Exercise: maximum atomic spin moment, change in volume per atom and distance to the site's neighbours for a set of point defects in crystals that contain carbon

The values in the table were not taken from experiment but calculated with r2SCAN in VASP: they gave the maximum atomic spin moment, change in volume per atom and distance to the site's neighbours of 6 point defects in crystals that contain carbon.

```
crystal	crystal structure	defect	max. spin moment of an atom (μB)	change in volume (%)	mean distance to neighbours (Å)
CaCN2	R-3m	B-doped, cell of 32 atoms	0.3	0.4	1.329
Na2PdC2	P-3m1	Rh-doped, cell of 30 atoms	0.7	0.5	1.979
SiC	wurtzite	V-doped, cell of 36 atoms	1.0	1.0	1.971
CuCSN	R3m	12.5% Co	1.8	-0.4	1.892
Ti3Al2W3C4	P-3m1	25% Fe	2.7	-0.7	2.858
NiCO3	R-3c	Cr-doped, cell of 40 atoms	3.4	1.2	2.077
```

- Crystals with a larger distance to the site's neighbours mostly had a larger maximum atomic spin moment as well, though the tendency was not strict.
- One exception was Rh-doped Na2PdC2. Its distance to the site's neighbours of 1.979 Å was larger than the 1.892 Å of CuCSN with 12.5% Co, but its maximum atomic spin moment of 0.7 μB was smaller than the 1.8 μB of CuCSN with 12.5% Co.
- Of all entries, Ti3Al2W3C4 with 25% Fe had the largest distance to the site's neighbours (2.858 Å) and B-doped CaCN2 the smallest distance to the site's neighbours (1.329 Å).